Using SIESTA 5.4.2 with BLYP, I obtained density of states near the Fermi level, maximum atomic spin moment and degree of spin polarisation near the Fermi level for 10 crystals that contain nickel. These are listed in the table. For the structures, I used those obtained earlier by relaxation with PBEsol.

| crystal | structure | DOS within 0.2 eV of the Fermi level (states/eV per atom) | max. spin moment of an atom (μB) | degree of spin polarisation (%) |
|---|---|---|---|---|
| Ni3Pt | Cu3Au type | 1.575 | 0.66 | 66.9 |
| Mn2Ni5Pt | P4/mmm | 0.946 | 3.18 | 8.7 |
| FeCoNi | I4mm | 1.098 | 2.55 | 67.5 |
| FeNi3 | Cu3Au type | 0.721 | 2.77 | 59.7 |
| FeNi | P4/mmm | 1.061 | 2.41 | 52.7 |
| Fe3CoNi2 | P3m1 | 1.289 | 2.29 | 0.8 |
| FeCoNiPd | Pmmm | 0.714 | 2.90 | 63.2 |
| MnCoNiPd | Pmm2 | 0.801 | 3.32 | 48.8 |
| NiMoSi | half-Heusler | 1.122 | 0.94 | 16.3 |
| Cd2Co3Ni3N2 | P-4m2 | 0.848 | 1.08 | 53.0 |

The highest density of states near the Fermi level in the table belongs to Ni3Pt (1.575 states/eV per atom), the lowest to FeCoNiPd (0.714 states/eV per atom). Sorting by density of states near the Fermi level shows a tendency: the crystals with a higher density of states near the Fermi level mostly have a smaller maximum atomic spin moment. An exception is FeCoNi: its density of states near the Fermi level (1.098 states/eV per atom) is higher than that of Cd2Co3Ni3N2 (0.848 states/eV per atom), yet its maximum atomic spin moment (2.55 μB) is larger than that of Cd2Co3Ni3N2 (1.08 μB).